For 7 crystals of space group C2/m, the refractive index, mean nearest-neighbour distance and density given here were calculated with PBEsol, using the unnamed code. Unlike the other columns, the mean atomic mass is obtained from the formula alone and not from the calculations.

```
crystal	mean atomic mass (u)	long-wavelength refractive index	mean nearest-neighbour distance (Å)	density (g/cm³)
ZrO2	41	2.1	2.0012	4.64
LuYO3	62	2.1	2.2157	8.04
KTlO	86	2.3	2.4447	6.25
Y2ScAg3O6	54	2.3	2.0822	5.83
Y2Si2S7	42	2.5	2.2219	2.92
AlGaHgSe2	91	2.8	2.6930	5.70
TaZnCdN3	67	3.4	2.1016	9.66
```

Taken as a whole, the data suggest that a higher mean atomic mass is usually accompanied by a larger mean nearest-neighbour distance. One departure from this pattern concerns TaZnCdN3 and Y2Si2S7. The mean atomic mass of TaZnCdN3 is higher (67 u against 42 u), while its mean nearest-neighbour distance is smaller (2.1016 Å against 2.2219 Å). With 2.6930 Å, AlGaHgSe2 shows the largest mean nearest-neighbour distance of the set, while ZrO2, with 2.0012 Å, shows the smallest.